Sheets that contain tin: ionisation energy, minimum direct gap and electron affinity

Listed below are the ionisation energy, minimum direct gap and electron affinity of 6 sheets that contain tin. All values were obtained from calculations with r2SCAN in VASP 6.6.1. The geometries were taken from an earlier relaxation with PBE.

```
crystal  ionisation energy (eV)  minimum direct gap (eV)  electron affinity (eV)
HfSnS4                     6.94                    1.342                    6.29
SnPbF8                    10.86                    2.932                    7.93
ZrSnS4                     6.93                    1.203                    6.33
TiSnS4                     6.74                    1.023                    6.38
HgSnCl4                    7.09                    2.450                    4.97
SnPbCl4                    7.04                    3.256                    4.23
```

Of the crystals listed, SnPbF8 has the highest ionisation energy, at 10.86 eV, and TiSnS4 the lowest, at 6.74 eV. For most entries, a higher ionisation energy is accompanied by a larger minimum direct gap. SnPbF8 and SnPbCl4 run against this tendency. Although SnPbF8 has the higher ionisation energy (10.86 eV, compared with 7.04 eV for SnPbCl4), its minimum direct gap of 2.932 eV is smaller than the 3.256 eV of SnPbCl4. A similar ionisation energy does not imply a similar minimum direct gap: ZrSnS4 and SnPbCl4, at 6.93 eV and 7.04 eV, have a minimum direct gap of 1.203 eV and 3.256 eV respectively. Taken together, the 3 crystals that contain sulfur give a mean ionisation energy of 6.87 eV, the remaining ones a mean of 8.33 eV.